# Films with (10-10) faces compared by work function and density of states near the Fermi level

The table below gives the calculated work function and density of states near the Fermi level of 6 films with (10-10) faces, obtained with PBEsol in CP2K 2026.2. Before the calculations, the structures were relaxed using PBE.

\begin{tabular}{lrrrr}
\hline
crystal & crystal structure & film & work function (eV) & DOS within 0.2 eV of the Fermi level (states/eV per atom) \\
\hline
LaY(10-10) & NiAs type & 6.4 Å & 3.2 & 1.58 \\
TiPdGe(10-10) & P-62m & 15.4 Å & 4.3 & 0.75 \\
ZnPtSn2(10-10) & P-3m1 & 15.2 Å & 4.3 & 0.42 \\
LiAg(10-10) & R-3m & 4.2 Å & 3.7 & 0.40 \\
Al3Ni2(10-10) & P-3m1 & 7.0 Å & 4.5 & 0.39 \\
CuAuSb2(10-10) & P-3m1 & 15.1 Å & 4.4 & 0.33 \\
\hline
\end{tabular}

Of these crystals, Al3Ni2(10-10) has the largest work function, at 4.5 eV, whilst LaY(10-10) has the smallest work function, at 3.2 eV. The density of states near the Fermi level generally runs against the work function: where one is larger, the other is usually lower. Compare TiPdGe(10-10) and LiAg(10-10): 4.3 eV against 3.7 eV for the work function, but 0.75 states/eV per atom against 0.40 states/eV per atom for the density of states near the Fermi level, so the density of states near the Fermi level of TiPdGe(10-10) is higher despite its larger work function.